**Computed values of densities of states near the Fermi level for crystals that contain oxygen**

The table below lists the densities of states near the Fermi level of 8 crystals that contain oxygen, as calculated with PBEsol in CP2K 2026.2. The crystal structures used in these calculations had previously been relaxed with PBE. The mean atomic mass is not a result of the calculations but follows directly from the chemical formula.

\begin{tabular}{lrr}
\hline
crystal & mean atomic mass (u) & DOS within 0.2 eV of the Fermi level (states/eV per atom) \\
\hline
MgZnHg2O4 (Pmmm) & 69.36 & 0.17 \\
LaTiBi2O6 (R3) & 70.07 & 0.22 \\
BaSrHfRuO6 (F-43m) & 60.05 & 0.27 \\
La2TiRuO6 (P4/mmm) & 52.28 & 0.30 \\
LiTiO2 (I4\_1/amd) & 21.70 & 0.31 \\
La2VNiO6 (P4/mmm) & 48.34 & 0.34 \\
ScTi2BiO6 (R3) & 44.57 & 0.53 \\
TaMoO4 (Cmmm) & 56.82 & 0.91 \\
\hline
\end{tabular}

A higher density of states near the Fermi level is usually accompanied by a lower mean atomic mass in this table. Not every pair follows the trend. TaMoO4, whose density of states near the Fermi level is higher than that of LiTiO2 (0.91 states/eV per atom versus 0.31 states/eV per atom), has a mean atomic mass of 56.82 u, which is higher than the 21.70 u found for LiTiO2.